The table below lists the effective hole mass, effective electron mass and band gap of 18 crystals of three elements, calculated with PBEsol in FLEUR. Structural relaxation had been performed separately, with r2SCAN, before the values reported here were computed. Mean atomic masses are also listed. They follow from the formula of each crystal rather than from the calculations.

\begin{tabular}{lrrrr}
\hline
crystal & hole mass (mₑ) & electron mass (mₑ) & mean atomic mass (u) & band gap (eV) \\
\hline
Li2HCl (R-3m) & 0.75 & 0.46 & 12.6 & 3.87 \\
NaLi2P (Heusler) & 0.36 & 0.31 & 17.0 & 1.35 \\
MgTiO3 (R3c) & 1.84 & 1.88 & 24.0 & 3.46 \\
Mg4SeO3 (Pm-3m) & 0.62 & 0.26 & 28.0 & 3.16 \\
VGaO4 (Cmmm) & 1.74 & 0.72 & 30.8 & 0.41 \\
ZrGeO4 (R-3m) & 0.97 & 0.93 & 38.0 & 1.67 \\
Cd2HF3 (Pn-3m) & 0.82 & 0.84 & 47.1 & 2.65 \\
RbLi2Sb (Heusler) & 0.22 & 0.42 & 55.3 & 1.16 \\
Ga3In2P5 (R3m) & 0.20 & 0.09 & 59.4 & 0.74 \\
AgGaS2 (I-42d) & 0.39 & 0.14 & 60.4 & 0.98 \\
CsLi2Sb (Heusler) & 0.21 & 0.38 & 67.1 & 0.73 \\
Sr3SeS2 (P-3m1) & 0.53 & 0.40 & 67.7 & 2.20 \\
RbICl2 (R-3m) & 1.32 & 0.90 & 70.8 & 2.02 \\
NbRhGe (half-Heusler) & 0.41 & 0.20 & 89.5 & 0.64 \\
SrMgTe2 (R-3m) & 0.29 & 0.33 & 91.8 & 1.70 \\
La2Se2S (P-3m1) & 0.38 & 0.56 & 93.6 & 1.74 \\
VFeBi (half-Heusler) & 1.11 & 0.58 & 105.3 & 0.33 \\
NbRhPb (half-Heusler) & 0.43 & 0.21 & 134.3 & 0.79 \\
\hline
\end{tabular}

In general, the effective hole mass is larger where the effective electron mass is larger. The trend does not hold for all pairs. The effective electron mass of RbLi2Sb is larger than that of NbRhPb (0.42 mₑ against 0.21 mₑ), but its effective hole mass is smaller (0.22 mₑ against 0.43 mₑ). CsLi2Sb and AgGaS2 also depart from the tendency. The effective electron mass of CsLi2Sb is larger (0.38 mₑ compared with 0.14 mₑ), but its effective hole mass is smaller, at 0.21 mₑ against 0.39 mₑ for AgGaS2. The largest effective hole mass in the table belongs to MgTiO3 (1.84 mₑ), whereas the smallest effective hole mass is found for Ga3In2P5 (0.20 mₑ).